### Crystals that contain iron, computed net spin moments per atom

This table covers 12 crystals that contain iron. The columns give net spin moments per atom, calculated with r2SCAN in VASP. The crystal structures were relaxed beforehand with PBE+U, a different method. The mean atomic mass follows directly from the formula. It was not calculated.

```
crystal     structure  net moment per atom (μB)  mean atomic mass (u)
Fe7IrO12         C2/m                      1.55                  38.8
BaFePO5            C2                      0.21                  38.0
CdFeNi4O8       F-43m                      0.00                  37.9
FeNi5O8          R-3m                      0.29                  34.1
MnFe3P4O16         Pm                      0.04                  25.1
K3FeNi2F9    P6_3/mmc                      0.00                  30.8
MgFeCo4O8       I-4m2                      0.29                  31.7
Fe2Ag4O5         Fddd                      0.00                  56.7
VZn3Fe8O16      P-4m2                      1.32                  33.9
MgFe5O8          Imm2                      0.31                  30.8
Al3FeO6            Pc                      0.00                  23.3
Sr2LaFe4O8       Cmmm                      0.06                  44.4
```

FeNi5O8 and VZn3Fe8O16 have nearly the same mean atomic mass, 34.1 u and 33.9 u. Their net spin moment per atom differs clearly: 0.29 μB against 1.32 μB. No clear link between the mean atomic mass and the net spin moment per atom appears here.